Volume per atom and density calculated for crystals that contain zirconium

For 14 crystals that contain zirconium we have calculated the volume per atom and density with r2SCAN, using the unnamed code, and the results are collected in the following table. One column stands apart: the mean atomic mass is fixed by the formula and is not a result of the calculations.

```
crystal       structure  volume per atom (Å³)  mean atomic mass (u)  density (g/cm³)
ZrPb2            P2_1/m                25.427                 168.5           11.007
Zr3TiRe8           P3m1                17.065                 150.9           14.687
Zr2TaGe6           C222                17.319                  88.8            8.514
ZrHf2CN2           Imm2                12.071                  81.4           11.194
ZrTaV4       I2_12_12_1                15.689                  79.3            8.396
ZrNi3          P6_3/mmc                12.822                  66.8            8.654
ZrV2        cubic Laves                16.400                  64.4            6.518
Zr3C2              R-3c                15.485                  59.5            6.385
Ba3ZrNb2O9        P-3m1                14.129                  55.5            6.527
ZrNbN2           P4/mmm                11.381                  53.0            7.738
Zr3TiN4          I4/mmm                11.503                  47.2            6.813
ZrH            P4_2/mmc                13.114                  46.1            5.839
ZrHfTi2O8          C2/m                10.289                  41.1            6.637
Zr3TiO8            Pmmm                10.550                  37.5            5.896
```

On the whole, the mean atomic mass is higher where the volume per atom is larger. This is a tendency, not a strict law. Exceptions exist, and Zr3C2 and ZrHf2CN2 provide one. Although Zr3C2 has the larger volume per atom of the two, 15.485 Å³ against 12.071 Å³, its mean atomic mass of 59.5 u is lower than that of ZrHf2CN2, 81.4 u. Ba3ZrNb2O9 and ZrNi3 also do not follow the tendency. With 14.129 Å³, the volume per atom of Ba3ZrNb2O9 is larger than the 12.822 Å³ of ZrNi3, while the mean atomic mass of Ba3ZrNb2O9, 55.5 u, is lower than that of ZrNi3, 66.8 u. A similar volume per atom does not mean a similar mean atomic mass, as Zr3TiRe8 and Zr2TaGe6 show. Their volume per atom is 17.065 Å³ and 17.319 Å³, their mean atomic mass 150.9 u and 88.8 u. The volume per atom spans a range from 10.289 Å³ for ZrHfTi2O8 up to 25.427 Å³ for ZrPb2.